For 13 point defects in crystals that contain calcium I give here the maximum atomic spin moment and maximum gap near the Fermi level. The values come from my own calculations with HSE06, run in VASP 6.6.1. Before these calculations I relaxed the crystal structures with a different method, r2SCAN.

```
crystal	crystal structure	defect	max. spin moment of an atom (μB)	max. gap near the Fermi level (eV)
RbCaF3	cubic perovskite	F vacancy, cell of 39 atoms	0.04	6.2
CaF2	fluorite	6.25% K	0.07	9.1
CaLaAlO4	I4mm	Zn-doped, cell of 35 atoms	0.17	3.8
CaZnF4	I4_1/a	Zn vacancy, cell of 23 atoms	0.25	7.0
CaTe2	Pa-3	As-doped, cell of 24 atoms	0.31	1.2
CaTaAlO5	C2/c	Cd-doped, cell of 32 atoms	0.31	3.9
CaSiO3	cubic perovskite	Bi-doped, cell of 40 atoms	0.36	3.5
CaMoO4	I4_1/a	Sc-doped, cell of 48 atoms	0.38	3.8
CaCl2	fluorite	Te-doped, cell of 48 atoms	0.43	3.4
CaB2S4	Cccm	Sc-doped, cell of 42 atoms	0.70	2.0
Ca2SnO4	Pbam	C-doped, cell of 56 atoms	0.81	2.6
CaFeSeO	Pnma	Fe interstitial, cell of 33 atoms	3.54	1.0
CaCrF4	I4/mcm	O-doped, cell of 24 atoms	3.72	2.8
```

I find the largest maximum gap near the Fermi level for CaF2 with 6.25% K and the smallest for the Fe interstitial in CaFeSeO, at 9.1 eV and 1.0 eV respectively. On the whole, the maximum gap near the Fermi level is smaller where the maximum atomic spin moment is larger.

The tendency does not hold for Te-doped CaCl2 and As-doped CaTe2: with 0.43 μB the maximum atomic spin moment of Te-doped CaCl2 is larger than the 0.31 μB of As-doped CaTe2, while the maximum gap near the Fermi level of Te-doped CaCl2, 3.4 eV, is larger than that of As-doped CaTe2, 1.2 eV. I also find the tendency broken by O-doped CaCrF4 and Sc-doped CaB2S4. The maximum atomic spin moment of O-doped CaCrF4 is larger, 3.72 μB compared with 0.70 μB for Sc-doped CaB2S4, but its maximum gap near the Fermi level is larger, at 2.8 eV against 2.0 eV.